## Calculated values of substitution energy, distance to the site's neighbours and change in volume per atom for point defects in crystals that contain antimony

In the following table you will find 11 point defects in crystals that contain antimony together with their substitution energy, distance to the site's neighbours and change in volume per atom. All of these numbers were calculated with PET-OMAD-S in UPET.

```
crystal   crystal structure                                                              defect  substitution energy (eV)  mean distance to neighbours (Å)  change in volume (%)
LiSb                 P4/mmm                                          Au-doped, cell of 32 atoms                      1.29                             3.08                  0.27
AlSb            zinc blende                                          Sn-doped, cell of 32 atoms                      1.03                             2.63                  0.34
La2Sb                I4/mmm                                          Sn-doped, cell of 30 atoms                      0.75                             3.37                  0.30
Ga3Sb2As               P3m1  Sn-doped, +3% biaxial strain in the (0001) plane, cell of 24 atoms                      0.70                             2.60                  0.11
In3Sb2P                P3m1                                          Hg-doped, cell of 24 atoms                      0.65                             2.75                 -0.54
Sc6FeSb2              P-62m                                          Ge-doped, cell of 27 atoms                      0.40                             2.91                 -1.31
AlGaSbAs                R3m                                          Te-doped, cell of 28 atoms                      0.22                             2.74                  1.95
InCoCuSb             Pmn2_1                                          Mg-doped, cell of 32 atoms                      0.15                             2.66                 -0.29
Ga2SbAs                 R3m                                           S-doped, cell of 28 atoms                     -0.18                             2.52                 -0.03
GaIn2Sb3                 Pm                                          Te-doped, cell of 24 atoms                     -0.39                             2.87                  0.55
In3SbAs2                 Pm                                          Te-doped, cell of 24 atoms                     -0.44                             2.89                  0.59
```

Of all the crystals here, Te-doped AlGaSbAs has the largest change in volume per atom (1.95 %), while Ge-doped Sc6FeSb2 has the smallest (-1.31 %). As far as this table goes, the substitution energy does not follow the change in volume per atom in any recognisable way. The 4 crystals that contain arsenic have a mean change in volume per atom of 0.66 %, the others one of -0.10 %. The defects are neutral, and their energies are for atoms exchanged with the pure elements.